For 8 point defects in crystals that contain silicon, the table reports the density of states near the Fermi level and distance to the site's neighbours. All entries come from r2SCAN calculations that we run in the unnamed plane-wave code.

```
crystal      crystal structure                                              defect  DOS within 0.4 eV of the Fermi level (states/eV per atom)  mean distance to neighbours (Å)
Zr6Co4Si5Ge                 Cm                                            8.33% Sc                                                      0.659                             3.07
ThSi                      Pnma                          Sc-doped, cell of 32 atoms                                                      0.661                             3.02
PtSi                      Pnma                                            12.5% Zr                                                      0.356                             2.76
BaSi2                CdI2 type                                            5.56% Ta                                                      0.360                             2.68
CaSi2                     R-3m  12.5% Sb, −1.2% biaxial strain in the (0001) plane                                                      0.302                             2.58
ZrTi3Si8                  Amm2                                            4.17% Ge                                                      0.268                             2.54
Si2GeSnC2                 P3m1                                            11.1% Ga                                                      0.097                             2.27
Si3Ge2C                     Cm                                             16.7% B                                                      0.087                             2.08
```

With 0.661 states/eV per atom, Sc-doped ThSi reaches the highest density of states near the Fermi level of the set. Si3Ge2C with 16.7% B marks the other end with 0.087 states/eV per atom. A larger distance to the site's neighbours mostly goes with a higher density of states near the Fermi level in this set. Compared with Sc-doped ThSi, Zr6Co4Si5Ge with 8.33% Sc has a larger distance to the site's neighbours (3.07 Å against 3.02 Å), yet a lower density of states near the Fermi level (0.659 states/eV per atom against 0.661 states/eV per atom), contrary to the trend.